For 11 crystals of three elements I computed the maximum atomic spin moments with PBE in CP2K. The table gives the results. The geometries used here had been relaxed with PBEsol in advance. Only the mean atomic mass is not a calculated quantity here, since it follows from the formula.

```
crystal            max. spin moment of an atom (μB)  mean atomic mass (u)
LaFeO3 (P3m1)                                   4.1                 48.55
CrPtSb2 (P-3m1)                                 3.6                122.65
Ca3VO4 (Pm-3m)                                  2.9                 29.40
YCrO3 (Pnma)                                    2.9                 37.78
Li2MnF6 (P-3m1)                                 2.9                 20.31
Fe14CoNi (Cmmm)                                 2.5                 56.22
HfMn6Sn6 (P6/mmm)                               2.5                 93.88
FeCoB (Cm)                                      2.2                 41.86
Zr3VO8 (Pm-3m)                                  1.2                 37.72
NiCuPt (P3m1)                                   0.6                105.77
Nb5VPt2 (P-4m2)                                 0.0                113.20
```

In this table I see no clear relation between the maximum atomic spin moment and the mean atomic mass. The largest maximum atomic spin moment I found is that of LaFeO3 (4.1 μB). The smallest maximum atomic spin moment is that of Nb5VPt2 (0.0 μB). For the 3 crystals that contain vanadium, the maximum atomic spin moment averages 1.4 μB, while the others average 2.7 μB.